Crystals of space group P-43m that contain phosphorus: mean nearest-neighbour distance, lattice thermal conductivity at 300 K and transverse speed of sound from calculation

The table lists the calculated mean nearest-neighbour distance, lattice thermal conductivity at 300 K and transverse speed of sound of 8 crystals of space group P-43m that contain phosphorus, obtained at the PET-OMAD-S level with UPET.

```
crystal,mean nearest-neighbour distance (Å),lattice thermal conductivity at 300 K (W/(m K)),transverse speed of sound (km/s)
In4As3P,2.5913,24.14,2.23
In4AsP3,2.5614,39.87,2.45
In4Sb3P,2.6769,7.82,1.89
AlIn3P4,2.4455,31.00,2.73
In4SbP3,2.5951,16.80,2.33
Ga3InP4,2.3883,48.35,2.99
GaIn3P4,2.4437,41.73,2.63
Al3InP4,2.3951,26.14,3.49
```

Where the mean nearest-neighbour distance was larger, the transverse speed of sound was usually lower. A counterexample came from AlIn3P4 and GaIn3P4: with 2.4455 Å the mean nearest-neighbour distance of AlIn3P4 was larger than the 2.4437 Å of GaIn3P4, but its transverse speed of sound of 2.73 km/s was higher than 2.63 km/s. No crystal in the table exceeded the mean nearest-neighbour distance of In4Sb3P, which came to 2.6769 Å, and none fell below the 2.3883 Å of Ga3InP4.